Crystals that contain bismuth: band gaps

For 15 crystals that contain bismuth, band gaps were calculated with r2SCAN using the unnamed plane-wave code. The results are given below. The geometries were taken from a previous relaxation with PBEsol. The column for mean atomic mass is computed from the formula alone.

```
crystal       structure  mean atomic mass (u)  band gap (eV)
PtBi          NiAs type                202.03           0.00
Pb2Bi2Te5            Cm                163.37           0.27
Nd2GaAu2Bi        P-6m2                160.19           0.00
EuIn2Bi2          P-3m1                159.91           0.00
AlIn2Bi3           P3m1                147.26           0.00
K2BiSbTe4          C2/m                114.92           1.12
Na2BiSbTe4         C2/m                110.89           1.10
In5Bi2P3          I-4m2                108.50           0.00
In2Co3Cu3Bi2       Pmm2                101.50           0.00
InBiS3              R3c                 84.00           1.60
GaBiS3              R3c                 74.98           1.07
TiNiBi2S6            R3                 71.69           0.60
In2Ag3BiO6         C2/m                 71.52           2.20
AlBiS3              R3c                 66.43           1.66
AlBiO3              R3c                 56.79           3.36
```

Replacing one element by the next member of its group does not shift the band gap consistently: AlBiS3 1.66 eV, GaBiS3 1.07 eV, InBiS3 1.60 eV. Band gap and mean atomic mass tend to move in opposite directions here. Crystals with a larger band gap mostly show a lower mean atomic mass. The tendency does not hold for Pb2Bi2Te5 compared with In5Bi2P3. With band gap values of 0.27 eV and 0.00 eV, their mean atomic masses are 163.37 u and 108.50 u, so the mean atomic mass of Pb2Bi2Te5 is higher. The comparison of K2BiSbTe4 with In2Co3Cu3Bi2 runs against the tendency too: band gap is 1.12 eV for K2BiSbTe4 and 0.00 eV for In2Co3Cu3Bi2, so K2BiSbTe4 has the larger band gap, but mean atomic mass is 114.92 u for K2BiSbTe4 and 101.50 u for In2Co3Cu3Bi2, which makes it higher for K2BiSbTe4. The 3 crystals that contain aluminium have a mean band gap of 1.67 eV. For the others the mean is 0.66 eV.